Table of substitution energy, distance to the site's neighbours, change in volume per atom and density of states near the Fermi level for fluorine-doped crystals

The table below lists the substitution energy, distance to the site's neighbours, change in volume per atom and density of states near the Fermi level of 9 fluorine-doped crystals, as calculated with PBEsol in Quantum ESPRESSO 7.5.

```
crystal    crystal structure                     defect  substitution energy (eV)  mean distance to neighbours (Å)  change in volume (%)  DOS within 0.4 eV of the Fermi level (states/eV per atom)
Li4RhH4                 I4/m  F-doped, cell of 36 atoms                      −3.7                           1.8042                  2.57                                                        0.1
Ba2TiTaO6             P4/mmm  F-doped, cell of 30 atoms                       0.0                           2.1985                  0.67                                                        0.3
NbRuO4                  Cmmm  F-doped, cell of 24 atoms                      −0.3                           2.2414                  0.67                                                        0.6
TiN                rock salt  F-doped, cell of 32 atoms                      −0.2                           2.2986                  1.54                                                        0.4
Zr2Ti2CN3               R-3m  F-doped, cell of 32 atoms                      −0.2                           2.3540                  1.03                                                        0.3
TiTaC2                  R-3m  F-doped, cell of 28 atoms                      −1.9                           2.3556                  1.25                                                        0.3
Zr4Pd2O                Fd-3m  F-doped, cell of 28 atoms                       2.2                           2.4078                  0.94                                                        1.0
HfN                rock salt  F-doped, cell of 32 atoms                       1.4                           2.4363                  1.26                                                        0.3
LaO                rock salt  F-doped, cell of 32 atoms                       1.0                           2.6170                  0.19                                                        0.5
```

The distances to the site's neighbours range from 1.8042 Å for F-doped Li4RhH4 to 2.6170 Å for F-doped LaO. The substitution energies roughly follow the distances to the site's neighbours, with the higher substitution energies found mostly among the crystals of larger distance to the site's neighbours. A counterexample is F-doped TiTaC2, whose distance to the site's neighbours (2.3556 Å) is larger than that of F-doped Ba2TiTaO6 (2.1985 Å) but whose substitution energy (−1.9 eV) is lower than the value for F-doped Ba2TiTaO6 (0.0 eV).